The table lists the Debye temperature and density of 10 crystals that contain yttrium, calculated with MACE-MPA-0 in MACE.

```json
[
  {"crystal": "YTaSi2O8", "structure": "I-4", "elastic Debye temperature (K)": 583, "density (g/cm³)": 6.106},
  {"crystal": "YTiAl2O6", "structure": "P4/mmm", "elastic Debye temperature (K)": 725, "density (g/cm³)": 4.791},
  {"crystal": "Y2Ga5In", "structure": "I4/mmm", "elastic Debye temperature (K)": 291, "density (g/cm³)": 6.447},
  {"crystal": "Y2FeCo3B4", "structure": "C222", "elastic Debye temperature (K)": 585, "density (g/cm³)": 6.286},
  {"crystal": "Y3Sb2P", "structure": "Immm", "elastic Debye temperature (K)": 305, "density (g/cm³)": 5.457},
  {"crystal": "YMg", "structure": "CsCl type", "elastic Debye temperature (K)": 313, "density (g/cm³)": 3.407},
  {"crystal": "YRe2SiB", "structure": "Cmcm", "elastic Debye temperature (K)": 321, "density (g/cm³)": 10.226},
  {"crystal": "LaYSi2O7", "structure": "C2", "elastic Debye temperature (K)": 459, "density (g/cm³)": 4.241},
  {"crystal": "YInN2", "structure": "R-3m", "elastic Debye temperature (K)": 443, "density (g/cm³)": 6.930},
  {"crystal": "RbYHf2O6", "structure": "P4/mmm", "elastic Debye temperature (K)": 465, "density (g/cm³)": 7.518}
]
```

The density ranges from 3.407 g/cm³ for YMg to 10.226 g/cm³ for YRe2SiB. No clear link between Debye temperature and density appears here.